Below are the net spin moment per atom and density of states near the Fermi level of 8 films with (010) faces. All values come from calculations with r2SCAN in VASP. All calculations start from structures previously relaxed with PBE.

| crystal | crystal structure | film | net moment per atom (μB) | DOS within 0.2 eV of the Fermi level (states/eV per atom) |
|---|---|---|---|---|
| Na2CuO2(010) | Immm | 4.5 Å | 0.2 | 0.19 |
| MoGeO4(010) | Cmmm | 10.1 Å | 0.3 | 0.25 |
| TiVO4(010) | Cmmm | 13.2 Å | 0.2 | 0.30 |
| ZrTiCrN3(010) | Imm2 | 4.4 Å | 0.5 | 0.31 |
| NbMnP(010) | Pnma | 7.2 Å | 1.0 | 0.66 |
| Fe3CoNi2(010) | C2/m | 3.6 Å | 2.1 | 1.01 |
| VNi2(010) | Immm | 3.6 Å | 0.8 | 1.04 |
| CoNi3Pd2(010) | Amm2 | 7.5 Å | 0.8 | 1.07 |

Taken over the whole table, a higher density of states near the Fermi level is mostly found together with a larger net spin moment per atom. An exception is Fe3CoNi2(010) against CoNi3Pd2(010): Fe3CoNi2(010) has the larger net spin moment per atom of the two (2.1 μB against 0.8 μB), yet its density of states near the Fermi level of 1.01 states/eV per atom is lower than that of CoNi3Pd2(010) (1.07 states/eV per atom). The 3 crystals that contain nickel have a mean density of states near the Fermi level of 1.04 states/eV per atom, the others one of 0.34 states/eV per atom.